## Calculated band gap, mean nearest-neighbour distance and electron affinity for films that contain oxygen

The values of band gap, mean nearest-neighbour distance and electron affinity shown here for 7 films that contain oxygen come from r2SCAN calculations carried out in the unnamed code.

| crystal | crystal structure | film | band gap (eV) | mean nearest-neighbour distance (Å) | electron affinity (eV) |
|---|---|---|---|---|---|
| SnO2(101) | rutile | 13.3 Å | 1.3 | 2.0328 | 6.195 |
| Si6SO11(10-11) | – | 14 Å, S at the surface | 1.6 | 1.6325 | 5.077 |
| Si6SeO11(10-11) | – | 14 Å, Se at the surface | 1.7 | 1.6616 | 4.607 |
| SrSnO3(001) | Pnma | 5.7 Å | 2.5 | 2.0792 | 2.680 |
| SiO2(10-11) | – | 14 Å, O at the surface | 2.8 | 1.5861 | 4.252 |
| ThZrTiO6(010) | Cm | 3.9 Å | 4.2 | 1.9208 | 2.784 |
| RbReO4(001) | I4_1/a | 13.0 Å | 4.7 | 1.9260 | 3.103 |

Crystals with a larger electron affinity mostly show a smaller band gap, with some exceptions. Comparing RbReO4(001) and SrSnO3(001) shows an exception. The electron affinity is larger for RbReO4(001) (3.103 eV) than for SrSnO3(001) (2.680 eV). The band gap, however, is larger for RbReO4(001) (4.7 eV) than for SrSnO3(001) (2.5 eV).